## Effective hole mass and band gap for crystals that contain selenium

The table below lists the effective hole mass and band gap of 9 crystals that contain selenium, calculated with LDA in Quantum ESPRESSO 7.5. All calculations use structures relaxed beforehand with r2SCAN+D3(BJ). From the formula alone follows the mean atomic mass, so this column is not a calculated result.

| crystal | structure | mean atomic mass (u) | hole mass (mₑ) | band gap (eV) |
|---|---|---|---|---|
| Zr2Se3S | Cm | 75.24 | 0.34 | 0.3 |
| MoTeSe | P-3m1 | 100.84 | 1.18 | 0.4 |
| WMoTeSe2S | Pm | 99.57 | 1.04 | 0.7 |
| WMoTe2Se2 | Pm | 115.49 | 1.35 | 0.7 |
| MoSe2 | P6_3/mmc | 84.63 | 0.94 | 0.8 |
| ScSbTe2Se | R3m | 100.18 | 0.22 | 0.8 |
| In2SeS | Cm | 85.17 | 0.32 | 1.0 |
| Al2SeS | Cm | 41.25 | 0.48 | 1.3 |
| HSe | P4_12_12 | 39.99 | 1.61 | 2.2 |

No clear connection between mean atomic mass and effective hole mass appears in these data. Band gaps calculated with LDA are usually smaller than measured ones.